Outward shift of the neighbours and gap between filled and empty levels of point defects in crystals that contain sulfur: calculated values

For 6 point defects in crystals that contain sulfur, the outward shift of the neighbours and gap between filled and empty levels were calculated with GPAW 26.7.0 at the PBEsol level. The results are given in the table.

```json
[
  {"crystal": "RuS2", "crystal structure": "Pa-3", "defect": "Ru vacancy, cell of 23 atoms", "mean outward shift of neighbours (Å)": 0.04, "gap between filled and empty levels (eV)": 0.0},
  {"crystal": "Zn2CdHgS4", "crystal structure": "P3m1", "defect": "Cd-on-Hg antisite, cell of 32 atoms", "mean outward shift of neighbours (Å)": -0.02, "gap between filled and empty levels (eV)": 0.8},
  {"crystal": "AlGaS3", "crystal structure": "C2/m", "defect": "Al-on-S antisite (next to 1 Al and 3 Ga), cell of 30 atoms", "mean outward shift of neighbours (Å)": 0.14, "gap between filled and empty levels (eV)": 0.0},
  {"crystal": "Ge2SeS", "crystal structure": "–", "defect": "S-on-Se antisite, sheet, cell of 36 atoms", "mean outward shift of neighbours (Å)": -0.03, "gap between filled and empty levels (eV)": 1.1},
  {"crystal": "SnPbSeS", "crystal structure": "R3m", "defect": "Pb-on-S antisite, cell of 28 atoms", "mean outward shift of neighbours (Å)": 0.12, "gap between filled and empty levels (eV)": 0.0},
  {"crystal": "Ga2CS", "crystal structure": "Cm", "defect": "C vacancy, +3.6% biaxial strain in the (10-10) plane, cell of 31 atoms", "mean outward shift of neighbours (Å)": 0.04, "gap between filled and empty levels (eV)": 0.2}
]
```

The outward shift of the neighbours and the gap between filled and empty levels are found to change in opposite directions in most cases.